My calculations with MACE-MPA-0+D3(BJ) in MACE 0.3.16 gave the lattice parameter a and Young's modulus of the 9 crystals of space group P6_3mc that contain selenium shown in the table.

<table>
<tr><th>crystal</th><th>a (Å)</th><th>Young's modulus (GPa)</th></tr>
<tr><td>Cd4HgSe5</td><td>4.35</td><td>31.0</td></tr>
<tr><td>ZnHgSe2</td><td>4.17</td><td>41.1</td></tr>
<tr><td>In2TeSe</td><td>4.15</td><td>28.0</td></tr>
<tr><td>MgZnSe2</td><td>4.11</td><td>53.2</td></tr>
<tr><td>In2SeS</td><td>3.96</td><td>50.0</td></tr>
<tr><td>GaSe</td><td>3.76</td><td>54.6</td></tr>
<tr><td>MoTeSe</td><td>3.40</td><td>67.8</td></tr>
<tr><td>MoSeS</td><td>3.22</td><td>101.0</td></tr>
<tr><td>WSeS</td><td>3.21</td><td>103.0</td></tr>
</table>

As far as I can see, the Young's modulus tends to be lower where the lattice parameter a is larger, with some exceptions. I noticed at least one case that does not fit. With 4.35 Å, the lattice parameter a of Cd4HgSe5 is larger than the 4.15 Å of In2TeSe, but the Young's modulus of Cd4HgSe5 is higher, at 31.0 GPa against 28.0 GPa. I split the table into the 3 crystals that contain sulfur and the rest. The first group has a mean Young's modulus of 84.7 GPa, the second one of 46.0 GPa.